Calculated maximum atomic spin moments of crystals that contain strontium

Here are the maximum atomic spin moments I calculated for 15 crystals that contain strontium, using rSCAN as implemented in VASP. I should add that the structures used here had already been relaxed with PBEsol. I included the mean atomic mass, though it comes from the formula alone and not from the calculations.

```
crystal                    mean atomic mass (u)  max. spin moment of an atom (μB)
SrEuAg2As2 (P-3m1)                       100.86                              6.53
SrEuAu2As2 (P-3m1)                       130.56                              6.51
SrFe2P4O14 (P-1)                          26.06                              4.21
Sr2FeRuO6 (P4/mmm)                        42.81                              3.58
Sr2Fe2S2OF2 (I4/mmm)                      45.01                              3.51
SrMn2PbO6 (Fm-3m)                         50.07                              2.90
BaSrMn2O6 (P-6m2)                         43.08                              2.79
BaSrMn2O6 (P4/mmm)                        43.08                              2.77
BaSrTiMnO6 (Pmmm)                         42.37                              2.73
Sr2TiMnO6 (P4/mmm)                        37.40                              2.71
CsSrFe4As4 (C2/m)                         74.36                              2.31
RbSrFe4As4 (C2/m)                         69.62                              2.30
SrRuO3 (cubic perovskite)                 47.34                              1.49
SrCaHfRuO6 (I-4)                          50.33                              1.45
Sr2HfRuO6 (I4/m)                          55.08                              1.45
```

I looked for a link between the mean atomic mass and the maximum atomic spin moment, but within this table there is none that stands out.